# Crystals that contain germanium, band gaps

Calculated values of the band gaps follow for 17 crystals that contain germanium. The method is r2SCAN+D3(BJ), and the program is VASP 6.6.1. The geometries come from an earlier relaxation with PBEsol. The column of mean atomic mass is derived from the formula and is not a result of the calculations. It should be kept in mind that these calculations do not decide whether all of the crystals can be made, and that some exist only on paper.

| crystal | structure | band gap (eV) | mean atomic mass (u) |
|---|---|---|---|
| Si2GeSb4 | P2_1/m | 0.000 | 88 |
| Ge2SiN4 | Imma | 2.902 | 33 |
| SiGeN2O | Cm | 4.095 | 29 |
| Cu3Ge | P-6m2 | 0.000 | 66 |
| GeO2 | rutile | 2.282 | 35 |
| Ge2SiN4 | P2_1/m | 3.412 | 33 |
| Ge2CO6 | C222 | 4.167 | 28 |
| Si4GeC | Imm2 | 0.000 | 33 |
| GeSn2C | P3m1 | 0.000 | 81 |
| SiGeO4 | Pmn2_1 | 3.660 | 27 |
| La5Ge3 | P6_3/mcm | 0.000 | 114 |
| SiGeSn | C2/m | 0.277 | 73 |
| Cs2GeSnBr6 | P4/mmm | 0.000 | 94 |
| Li8GeSnO8 | Amm2 | 3.857 | 21 |
| GeO2 | P6_422 | 3.608 | 35 |
| Si2GeC | R3m | 0.000 | 35 |
| SiGeO4 | P2_1 | 4.873 | 27 |

- In most cases, a crystal whose mean atomic mass is higher has a smaller band gap.
- An exception: SiGeSn, with a higher mean atomic mass than Si4GeC (73 u against 33 u), has a band gap of 0.277 eV, which is larger than the 0.000 eV of Si4GeC.
- Averaged over the 7 crystals that contain oxygen, the band gap is 3.792 eV. Averaged over the others, it is 0.659 eV.